Net spin moment per atom and mean nearest-neighbour distance for a set of sheets that contain manganese

The net spin moment per atom and mean nearest-neighbour distance of 12 sheets that contain manganese are listed below. They were computed with the unnamed code, using rVV10.

```
crystal	form	net moment per atom (μB)	mean nearest-neighbour distance (Å)
MnGeTe3	single layer	0.7	2.6613
MnFeP2Te6	2 layers	0.3	2.5379
MnNiBr2Cl2	single layer	1.2	2.5183
MnZnCl4	single layer	0.8	2.5140
MnFeCl4	single layer	1.5	2.5097
Mn2SbPSe6	single layer	0.8	2.4612
MnFePBr	3 layers	1.0	2.3432
MnPSe3	single layer	1.0	2.3403
MnCl3	2 layers	1.0	2.2889
MnPS3	single layer	1.0	2.1728
MnCrAl2Cl4O4	2 layers	0.6	2.0494
MnSb2F12	single layer	0.3	1.9490
```

In this table, the mean nearest-neighbour distance and the net spin moment per atom show no clear relation. Compare MnFeP2Te6 with MnZnCl4. Their values of mean nearest-neighbour distance are close, at 2.5379 Å and 2.5140 Å. Their values of net spin moment per atom are not: 0.3 μB and 0.8 μB. Of all crystals in the table, MnGeTe3 has the largest mean nearest-neighbour distance, at 2.6613 Å. The smallest mean nearest-neighbour distance belongs to MnSb2F12, at 1.9490 Å.